The table lists band gap and Young's modulus for 13 crystals of space group Cm that contain oxygen. I calculated every value with PBE, running the unnamed code. One caveat: calculations like these can't show that every crystal here can be made, and some exist only on paper.

```json
[
  {"crystal": "Ti3VO8", "band gap (eV)": 0.00, "Young's modulus (GPa)": 156},
  {"crystal": "Ti4SN4O", "band gap (eV)": 1.78, "Young's modulus (GPa)": 69},
  {"crystal": "Zn2SiSnO6", "band gap (eV)": 1.90, "Young's modulus (GPa)": 96},
  {"crystal": "HfGe2SnO8", "band gap (eV)": 2.14, "Young's modulus (GPa)": 162},
  {"crystal": "In2SiGeO7", "band gap (eV)": 2.26, "Young's modulus (GPa)": 133},
  {"crystal": "Ga2SiGeO7", "band gap (eV)": 2.51, "Young's modulus (GPa)": 129},
  {"crystal": "Al3InO6", "band gap (eV)": 3.08, "Young's modulus (GPa)": 193},
  {"crystal": "Na4SiGeO6", "band gap (eV)": 3.28, "Young's modulus (GPa)": 79},
  {"crystal": "Y2GeSnO7", "band gap (eV)": 3.30, "Young's modulus (GPa)": 102},
  {"crystal": "ZrHf2SnO8", "band gap (eV)": 3.64, "Young's modulus (GPa)": 122},
  {"crystal": "Al3GaO6", "band gap (eV)": 3.68, "Young's modulus (GPa)": 233},
  {"crystal": "La2SiGeO7", "band gap (eV)": 4.29, "Young's modulus (GPa)": 92},
  {"crystal": "Y2SiGeO7", "band gap (eV)": 4.41, "Young's modulus (GPa)": 138}
]
```

For these crystals, the Young's modulus does not follow the band gap in any obvious way.